Calculated density, mean nearest-neighbour distance and band gap, crystals that contain sodium

We calculate density, mean nearest-neighbour distance and band gap for 10 crystals that contain sodium with PBEsol, running GPAW 26.7.0, and list the results below. Unlike the other columns, the mean atomic mass is read off the formula rather than computed.

```
crystal      structure  density (g/cm³)  mean nearest-neighbour distance (Å)  mean atomic mass (u)  band gap (eV)
Na4WMoO8         F-43m              4.4                               1.9489                    36          4.552
K3NaTe2O6          P-3              3.8                               2.1380                    41          3.519
KNaTaNbO6          R3m              5.7                               2.0716                    43          2.159
NaNbN2            R-3m              5.1                               2.1940                    36          0.993
NaCuTe          P4/nmm              5.4                               2.8258                    71          0.653
NaSbS2            C2/c              3.8                               2.5708                    52          0.375
NaAg2      cubic Laves              6.6                               2.9344                    80          0.000
NaAs       zinc blende              2.4                               2.8037                    49          0.000
NaLi7            Im-3m              0.7                               3.0725                     9          0.000
NaLiTa2S6          R32              4.9                               2.4438                    58          0.000
```

We see a general tendency for a larger band gap to go with a smaller mean nearest-neighbour distance. Not every pair follows the pattern. For NaCuTe and NaLiTa2S6, the band gaps are 0.653 eV and 0.000 eV, so NaCuTe has the larger band gap, yet the mean nearest-neighbour distances are 2.8258 Å and 2.4438 Å, and the mean nearest-neighbour distance of NaCuTe is the larger one. For the mean nearest-neighbour distance, NaLi7 leads the table with 3.0725 Å, and Na4WMoO8 comes last with 1.9489 Å.